For 9 films with (001) faces, band gap, ionisation energy and electron affinity as calculated with PBEsol using GPAW.

| crystal | crystal structure | film | band gap (eV) | ionisation energy (eV) | electron affinity (eV) |
|---|---|---|---|---|---|
| Ca3AsN(001) | Pnma | 13.3 Å | 0.5 | 2.04 | 1.505 |
| CaSe(001) | rock salt | 11.8 Å | 2.1 | 4.81 | 2.730 |
| Si(001) | diamond | 16.3 Å, H-capped | 0.8 | 4.84 | 4.034 |
| PbGeO3(001) | C2/m | 20.1 Å | 1.2 | 5.34 | 4.172 |
| ZrO2(001) | Pnma | 12.9 Å | 3.3 | 7.62 | 4.314 |
| Pb3SeS2(001) | Immm | 12.7 Å | 0.9 | 4.47 | 3.619 |
| CdSnO3(001) | C2/m | 7.0 Å | 1.4 | 7.71 | 6.318 |
| SrF2(001) | Pnma | 7.4 Å | 6.4 | 7.54 | 1.149 |
| ZrHfO4(001) | – | 7 Å, O at the surface | 3.6 | 5.86 | 2.275 |

Crystals with a higher ionisation energy mostly have a larger band gap. Against the trend, CdSnO3(001) has a higher ionisation energy than ZrHfO4(001), 7.71 eV against 5.86 eV, while its band gap of 1.4 eV is smaller than the 3.6 eV of ZrHfO4(001).

A further exception: although the ionisation energy of PbGeO3(001) (5.34 eV) is higher than that of CaSe(001) (4.81 eV), the band gap of PbGeO3(001) (1.2 eV) is smaller than that of CaSe(001) (2.1 eV). Similar ionisation energy, different band gap: ZrO2(001) has 7.62 eV and 3.3 eV, SrF2(001) has 7.54 eV and 6.4 eV. CdSnO3(001) tops the table in ionisation energy with 7.71 eV, and Ca3AsN(001) comes last with 2.04 eV. For the 4 crystals that contain oxygen, the mean ionisation energy is 6.63 eV, compared with 4.74 eV for the rest.